Table of work function and density of states near the Fermi level for films with (110) faces

This table contains 11 films with (110) faces. Their work function and density of states near the Fermi level were not taken from experiment but calculated with r2SCAN+rVV10 in VASP 6.6.1. These calculations were performed on structures that had already been relaxed at the r2SCAN level.

```
crystal,crystal structure,film,work function (eV),DOS within 0.2 eV of the Fermi level (states/eV per atom)
TiMoN(110),I4_1md,4.4 Å,3.715,0.888
TiVCN(110),P4/mmm,8.3 Å,3.692,0.591
WMo(110),CsCl type,17.8 Å,4.740,0.581
TiFe(110),CsCl type,16.5 Å,4.607,0.479
Ta(110),bcc,11.6 Å,4.931,1.252
TiAlNi2(110),Heusler,8.2 Å,4.360,0.659
WAs(110),I4_1md,7.1 Å,4.576,0.504
Al3Ru2(110),I4/mmm,6.5 Å,4.656,0.490
TiH2(110),fluorite,13.9 Å,3.220,0.506
ScS(110),rock salt,3.6 Å,3.043,0.913
LiMgPdSn(110),F-43m,4.5 Å,3.873,0.425
```

Of all entries, Ta(110) has the largest work function, at 4.931 eV, and ScS(110) the smallest, at 3.043 eV. The work function and the density of states near the Fermi level appear to be unrelated for the crystals listed here.